### Results for crystals of the WC type: calculated Fermi velocity, basal-plane Drude plasma energy and lattice parameter c

Listed below are the Fermi velocity, basal-plane Drude plasma energy and lattice parameter c of 7 crystals of the WC type, as obtained from calculations at the r2SCAN level with the unnamed plane-wave code. The mean atomic mass requires no calculation of the kind reported here, since it is fixed by the chemical formula.

| crystal | mean Fermi velocity (×10⁵ m/s) | basal-plane Drude plasma energy (eV) | c (Å) | mean atomic mass (u) |
|---|---|---|---|---|
| AgIr | 3.5 | 7.39 | 4.83 | 150.05 |
| AgPt | 9.2 | 7.83 | 4.78 | 151.48 |
| PtIr | 3.4 | 7.22 | 4.52 | 193.65 |
| IrRu | 5.7 | 8.29 | 4.32 | 146.64 |
| CuIr | 3.1 | 6.87 | 4.29 | 127.88 |
| MoGe | 4.3 | 3.12 | 3.55 | 84.29 |
| MoB | 4.2 | 6.33 | 2.98 | 53.38 |

On the whole, a larger lattice parameter c is accompanied by a higher basal-plane Drude plasma energy. One departure from the trend concerns AgIr and IrRu. With 4.83 Å against 4.32 Å, AgIr has the larger lattice parameter c, but its basal-plane Drude plasma energy (7.39 eV) is lower than that of IrRu (8.29 eV). The 4 crystals that contain iridium have a mean basal-plane Drude plasma energy of 7.44 eV, compared with 5.76 eV for the remaining ones.